Crystals that contain gallium: calculated density, band gap and volume per atom

Here are the density, band gap and volume per atom I calculated for 10 crystals that contain gallium, using PBEsol as implemented in VASP 6.6.1. The mean atomic mass is listed only for reference, since it follows from the formula rather than from the calculations. Band gaps calculated with PBEsol are usually smaller than the measured ones. Keep in mind that these calculations say nothing about whether every one of these crystals can be made, and some are known only on paper.

| crystal | structure | density (g/cm³) | band gap (eV) | mean atomic mass (u) | volume per atom (Å³) |
|---|---|---|---|---|---|
| Ga3CuAsPTe2 | I2_12_12_1 | 5.491 | 0.2 | 79.2 | 23.96 |
| YGa2N3 | P3m1 | 5.586 | 1.3 | 45.1 | 13.40 |
| Al2GaP3 | C222 | 2.946 | 1.5 | 36.1 | 20.35 |
| Sc3GaIn2N6 | Pm | 6.293 | 1.4 | 43.2 | 11.40 |
| Ca2GaCuTe4 | I-42m | 4.415 | 0.7 | 90.5 | 34.03 |
| Ga2In2Bi3Sb | Pm | 8.592 | 0.0 | 139.7 | 27.00 |
| ZnGaSb | half-Heusler | 6.279 | 0.0 | 85.6 | 22.64 |
| GaFe2Ru | Heusler | 9.481 | 0.0 | 70.6 | 12.37 |
| LiGaO2 | Pna2_1 | 4.182 | 3.3 | 27.2 | 10.79 |
| Ga3InSb4 | R3m | 5.596 | 0.0 | 101.4 | 30.08 |

The band gap and the mean atomic mass broadly run against each other here, so that a larger band gap usually comes with a lower mean atomic mass. Ca2GaCuTe4 and GaFe2Ru go against the trend. With a band gap of 0.7 eV, Ca2GaCuTe4 lies above GaFe2Ru at 0.0 eV, while its mean atomic mass is higher, at 90.5 u against 70.6 u. Averaged over the 3 crystals that contain antimony, the band gap is 0.0 eV, compared with 1.2 eV for the rest.